## Table of crystals that contain tin with density and volume per atom

The following table holds density and volume per atom of 10 crystals that contain tin, as computed with r2SCAN in the unnamed code. Mean atomic mass needs no calculation. The formula fixes it.

```
crystal            density (g/cm³)  volume per atom (Å³)  mean atomic mass (u)
GeSnPb6 (P-42m)                7.7                  38.5                 179.3
In2AuSn2 (C222)                8.8                  25.1                 132.8
CoAuSn8 (C222)                 8.4                  23.7                 120.6
Ge9Sn4Pb3 (P3m1)               6.2                  29.1                 109.4
GaSn (NiAs type)               6.5                  24.0                  94.2
Si2Ge4SnPb (I-4)               5.5                  25.2                  84.1
Si5SnAs8 (Pm)                  4.2                  24.0                  61.3
Si4GeSnC2 (Pm)                 4.1                  16.7                  41.0
Si4SnC5 (P3m1)                 4.2                  11.4                  29.1
Mg4Si3SnN8 (P3m1)              3.7                  11.5                  25.8
```

For the density, In2AuSn2 leads the table with 8.8 g/cm³, and Mg4Si3SnN8 comes last with 3.7 g/cm³. The mean atomic mass and the density tend to rise together here: a higher mean atomic mass usually comes with a higher density. Compare GeSnPb6 with In2AuSn2: the mean atomic mass of GeSnPb6 is higher (179.3 u against 132.8 u), and still its density is lower, at 7.7 g/cm³ against 8.8 g/cm³. Although the atoms of GeSnPb6 are heavier than those of In2AuSn2, GeSnPb6 has the lower density. The reason is the volume per atom: 38.5 Å³ for GeSnPb6 against 25.1 Å³ for In2AuSn2. Density is the mean atomic mass divided by that volume. The 5 crystals that contain silicon have a mean density of 4.3 g/cm³. The others average 7.5 g/cm³.